**Summary of calculated Poisson's ratio, longitudinal speed of sound and volume per atom in crystals of space group C2**

For 14 crystals of space group C2, the table gives the Poisson's ratio, longitudinal speed of sound and volume per atom. These are calculated values, obtained with PET-OMat-S+D3(BJ) in UPET 0.3.1.

| crystal | Poisson's ratio | longitudinal speed of sound (km/s) | volume per atom (Å³) |
|---|---|---|---|
| Sc3GaIn2N6 | 0.255 | 7.4 | 11.475 |
| ScInN2 | 0.248 | 7.1 | 11.988 |
| AlGa3Ru2 | 0.284 | 5.7 | 13.866 |
| TaNbP2 | 0.259 | 6.4 | 15.540 |
| Zn6TeS5 | 0.305 | 5.0 | 20.750 |
| Hf3Si3As8 | 0.308 | 4.0 | 21.676 |
| AlGa2In2P5 | 0.279 | 5.6 | 22.212 |
| In5As3N2 | 0.312 | 4.4 | 22.442 |
| TeSe11 | 0.261 | 2.9 | 25.740 |
| Cd2Sn2AsP3 | 0.293 | 4.4 | 25.958 |
| Mg2Ge2SbAs3 | 0.311 | 4.4 | 26.058 |
| Hg6TeS5 | 0.385 | 3.0 | 27.332 |
| Mg3Zn2CdHg2Te8 | 0.342 | 3.3 | 32.403 |
| Mg2Cd2HgTe5 | 0.371 | 3.1 | 34.048 |

Of all the crystals listed, Hg6TeS5 has the highest Poisson's ratio (0.385) and ScInN2 the lowest (0.248). If you sort the crystals by volume per atom, the Poisson's ratio mostly increases along with it, though a few crystals break the pattern. One exception is TeSe11, with a volume per atom of 25.740 Å³ and a Poisson's ratio of 0.261, compared with Zn6TeS5, with a volume per atom of 20.750 Å³ and a Poisson's ratio of 0.305. Its volume per atom is larger, but its Poisson's ratio is lower. Comparing Cd2Sn2AsP3 with Hf3Si3As8 gives a further exception. The volume per atom is larger for Cd2Sn2AsP3 (25.958 Å³ against 21.676 Å³), but the Poisson's ratio of Cd2Sn2AsP3 is lower (0.293 against 0.308). Keep in mind that such calculations say nothing about whether every one of these crystals can be made, and some are known only from theory.